## Volume per atom and density for a set of crystals that contain indium

The table below lists the volume per atom and density of 14 crystals that contain indium, as calculated with PET-MAD-S 1.6 in UPET.

| crystal | volume per atom (Å³) | density (g/cm³) |
|---|---|---|
| Ga4In4As3P5 (Cm) | 23.848 | 4.9 |
| In2SbAs (P-6m2) | 25.758 | 6.9 |
| TaInO4 (Cmmm) | 12.293 | 8.1 |
| In2Au2C3 (R3m) | 16.716 | 9.4 |
| Al6InAs2P5 (Imm2) | 21.881 | 3.2 |
| AlIn2AsN2 (P3m1) | 17.541 | 5.7 |
| Al2In3Sb2P3 (Cm) | 26.838 | 4.5 |
| In8AsP7 (R3) | 24.002 | 5.2 |
| AlGa4In2AuSb8 (Cm) | 30.485 | 5.8 |
| YSc4InN6 (Cmmm) | 12.155 | 5.3 |
| Na8Li3InPb4 (P-6m2) | 28.601 | 4.2 |
| InTl (P4/mmm) | 28.546 | 9.3 |
| YSc2InN4 (Cm) | 12.480 | 5.8 |
| GaInAsP (Cm) | 24.094 | 5.0 |

When the density is compared with the volume per atom, no consistent pattern is found for these crystals. The density follows from two quantities: the mean atomic mass, in u, and the volume per atom, in Å³. Their quotient, multiplied by 1.6605, gives the density in g/cm³. Although the density is almost equal for In8AsP7 (5.2 g/cm³) and YSc4InN6 (5.3 g/cm³), a clear difference in volume per atom is found, 24.002 Å³ compared with 12.155 Å³.